These 7 crystals of space group Im-3m are listed with their density and lattice parameter a, which we calculated with PBEsol in ABINIT 10.8.3. Mean atomic mass is read off the composition, so it is not a result of the runs.

\begin{tabular}{lrrr}
\hline
crystal & density (g/cm³) & mean atomic mass (u) & a (Å) \\
\hline
SeS3 & 4.085 & 43.79 & 5.2221 \\
Se3S & 5.489 & 67.24 & 5.4598 \\
MnGa4 & 6.608 & 66.77 & 5.5155 \\
V3Mo5 & 9.140 & 79.07 & 6.1255 \\
TiW7 & 17.747 & 166.84 & 6.2977 \\
TaW7 & 19.179 & 183.48 & 6.3345 \\
Ta3W5 & 18.643 & 182.76 & 6.3862 \\
\hline
\end{tabular}

A larger lattice parameter a usually comes with a higher density here, with some exceptions. Take Ta3W5 and TaW7: the lattice parameter a is larger for Ta3W5 (6.3862 Å against 6.3345 Å), but the density is lower (18.643 g/cm³ against 19.179 g/cm³).